Calculated values of the net spin moment per atom and density of states near the Fermi level follow for 9 films that contain titanium. The method is r2SCAN, and the program is VASP. The geometries come from an earlier relaxation with PBEsol.

```json
[
  {"crystal": "TiCrN2(110)", "crystal structure": "P4/mmm", "film": "8.3 Å", "net moment per atom (μB)": 0.7, "DOS within 0.2 eV of the Fermi level (states/eV per atom)": 0.3},
  {"crystal": "Ti2Co(001)", "crystal structure": "I4/mmm", "film": "9.5 Å", "net moment per atom (μB)": 0.5, "DOS within 0.2 eV of the Fermi level (states/eV per atom)": 1.2},
  {"crystal": "Ti2CrN3(001)", "crystal structure": "Immm", "film": "4.4 Å", "net moment per atom (μB)": 0.4, "DOS within 0.2 eV of the Fermi level (states/eV per atom)": 0.4},
  {"crystal": "HfTi6In(0001)", "crystal structure": "–", "film": "9 Å, In at the surface", "net moment per atom (μB)": 0.4, "DOS within 0.2 eV of the Fermi level (states/eV per atom)": 1.0},
  {"crystal": "Ti6SnPb(0001)", "crystal structure": "–", "film": "10 Å, Sn at the surface", "net moment per atom (μB)": 0.3, "DOS within 0.2 eV of the Fermi level (states/eV per atom)": 0.9},
  {"crystal": "Zr2Ti2CrN5(010)", "crystal structure": "Immm", "film": "4.4 Å", "net moment per atom (μB)": 0.3, "DOS within 0.2 eV of the Fermi level (states/eV per atom)": 0.5},
  {"crystal": "TiAu2(001)", "crystal structure": "I4/mmm", "film": "8.5 Å", "net moment per atom (μB)": 0.2, "DOS within 0.2 eV of the Fermi level (states/eV per atom)": 1.0},
  {"crystal": "Ti2V2CN(100)", "crystal structure": "C2/m", "film": "6.8 Å", "net moment per atom (μB)": 0.2, "DOS within 0.2 eV of the Fermi level (states/eV per atom)": 0.7},
  {"crystal": "TiNbO4(010)", "crystal structure": "Pnc2", "film": "4.7 Å", "net moment per atom (μB)": 0.2, "DOS within 0.2 eV of the Fermi level (states/eV per atom)": 0.3}
]
```

Between the net spin moment per atom and the density of states near the Fermi level there is no clear relation in this data.